This table lists the bulk modulus and longitudinal speed of sound of 10 crystals that contain oxygen. All values were calculated with MACE-MPA-0 in MACE 0.3.16.

| crystal | structure | bulk modulus (GPa) | longitudinal speed of sound (km/s) |
|---|---|---|---|
| SrTiO3 | cubic perovskite | 173.93 | 8.003 |
| Ti2GeSnO8 | Immm | 187.44 | 7.798 |
| MgScGaO4 | R3m | 153.17 | 7.570 |
| LaYAl2O6 | Imm2 | 186.99 | 7.564 |
| BaSr2Ti2SnO9 | P3m1 | 158.88 | 7.075 |
| ScNb2InO8 | P2 | 156.43 | 6.654 |
| Mg4Ta2O9 | P3c1 | 153.17 | 6.620 |
| SrGe2PbO6 | Fm-3m | 168.57 | 6.332 |
| BaSr2Sn3O9 | Cmmm | 136.70 | 6.248 |
| Na2In2SeO3 | Imm2 | 52.84 | 4.023 |

In this set, Ti2GeSnO8 has the highest bulk modulus: 187.44 GPa. Na2In2SeO3 lies at the other end, with 52.84 GPa. Now compare bulk modulus and longitudinal speed of sound. Crystals with a higher bulk modulus mostly have a higher longitudinal speed of sound as well. This is a tendency, not a strict rule. Here is a case that breaks the rule. SrGe2PbO6 has a bulk modulus of 168.57 GPa, MgScGaO4 one of 153.17 GPa. So the bulk modulus is higher for SrGe2PbO6. Its longitudinal speed of sound is 6.332 km/s, though, and that is lower than 7.570 km/s for MgScGaO4.